Crystals of the WC type: lattice parameter c, density and mean nearest-neighbour distance

Listed below are 9 crystals of the WC type with their lattice parameter c, density and mean nearest-neighbour distance. The values were calculated in MACE at the MACE-MPA-0 level.

| crystal | c (Å) | density (g/cm³) | mean nearest-neighbour distance (Å) |
|---|---|---|---|
| CoW | 4.2124 | 15.15 | 2.62 |
| HfN | 2.8729 | 13.43 | 2.29 |
| CuRh | 4.3033 | 10.38 | 2.65 |
| NiPd | 4.2434 | 10.26 | 2.63 |
| CuMo | 4.5620 | 9.42 | 2.67 |
| MoGe | 3.7518 | 9.01 | 2.59 |
| LuY | 5.5919 | 7.15 | 3.47 |
| ZrN | 2.9101 | 7.04 | 2.32 |
| TiN | 2.6942 | 5.26 | 2.15 |

The calculated density was highest for CoW (15.15 g/cm³) and lowest for TiN (5.26 g/cm³). The lattice parameters c did not follow the densities in any clear way. Similar densities did not mean similar lattice parameters c. LuY and ZrN had densities of 7.15 g/cm³ and 7.04 g/cm³ but lattice parameters c of 5.5919 Å and 2.9101 Å. For TiN 5.26 g/cm³, ZrN 7.04 g/cm³, HfN 13.43 g/cm³, where only one element moved down its group, the density increased step by step.